## Point defects in crystals that contain nitrogen: maximum gap near the Fermi level and maximum atomic spin moment

This table covers 12 point defects in crystals that contain nitrogen. It shows maximum gap near the Fermi level and maximum atomic spin moment. Each value is a PBEsol result from the unnamed code.

```
crystal,crystal structure,defect,max. gap near the Fermi level (eV),max. spin moment of an atom (μB)
MnSiN2,Pna2_1,"Sb-doped, cell of 32 atoms",0.29,3.468
YScInN3,I4mm,"C-doped, cell of 30 atoms",0.33,0.287
Mg3BN3,P4/mmm,"Ge-doped, cell of 56 atoms",0.63,0.132
MgSiN2,Pna2_1,12.5% Sb,0.95,0.193
Ge3N4,P6_3/m,8.33% Ag,1.13,0.160
KMgScN2,P-4m2,"Mg vacancy, cell of 39 atoms",1.37,0.203
Al2GaN3,P3m1,"Al vacancy (site 4 of 4), cell of 47 atoms",1.68,0.458
Si3Ge3N8,C2,"Ge vacancy (site 1 of 2), cell of 27 atoms",2.29,0.438
LiH2N,I-4,"H vacancy (site 1 of 2), cell of 63 atoms",2.32,0.210
CuBC4N4,P-43m,"Ga-doped, cell of 40 atoms",2.42,0.078
Mg2SiGeN4,Pc,"Ga-doped, cell of 32 atoms",3.15,0.127
AlN,wurtzite,"middle pair of Na dopants, cell of 48 atoms",3.22,0.332
```

- Knowing the maximum atomic spin moment of a crystal here does not help predict its maximum gap near the Fermi level.
- At the top of the range is Sb-doped MnSiN2, with the largest maximum atomic spin moment: 3.468 μB. At the bottom is Ga-doped CuBC4N4, with 0.078 μB.
- Split the table in two. The 4 crystals that contain silicon average 1.056 μB in maximum atomic spin moment, the others 0.233 μB.